For 11 crystals of space group R-3m that contain nitrogen we have calculated the minimum direct gap and lattice parameter c with HSE06, and the runs were done in VASP. The results are tabulated below.

| crystal | minimum direct gap (eV) | c (Å) |
|---|---|---|
| SrHfN2 | 1.822 | 17.6677 |
| MgTiN2 | 2.586 | 14.9002 |
| YGaN2 | 3.172 | 15.3321 |
| MgZrN2 | 3.224 | 15.3334 |
| CaHfN2 | 2.347 | 16.7383 |
| ZnCN2 | 4.700 | 14.0147 |
| NaN3 | 5.900 | 15.2458 |
| ScGaN2 | 4.219 | 14.8452 |
| Li4IN | 2.921 | 21.7060 |
| Li4NF | 1.938 | 17.4112 |
| CdCN2 | 3.674 | 14.5280 |

There is a general tendency in the table for a larger minimum direct gap to go with a smaller lattice parameter c, although it does not hold for every pair. MgZrN2 goes against this: its minimum direct gap is larger than that of MgTiN2 (3.224 eV against 2.586 eV), yet its lattice parameter c is larger (15.3334 Å against 14.9002 Å). The same happens with NaN3 and CdCN2. With 5.900 eV for NaN3 against 3.674 eV for CdCN2, NaN3 has the larger minimum direct gap, and still its lattice parameter c (15.2458 Å) is larger than that of CdCN2 (14.5280 Å). Lattice parameter c runs from 14.0147 Å for ZnCN2 up to 21.7060 Å for Li4IN.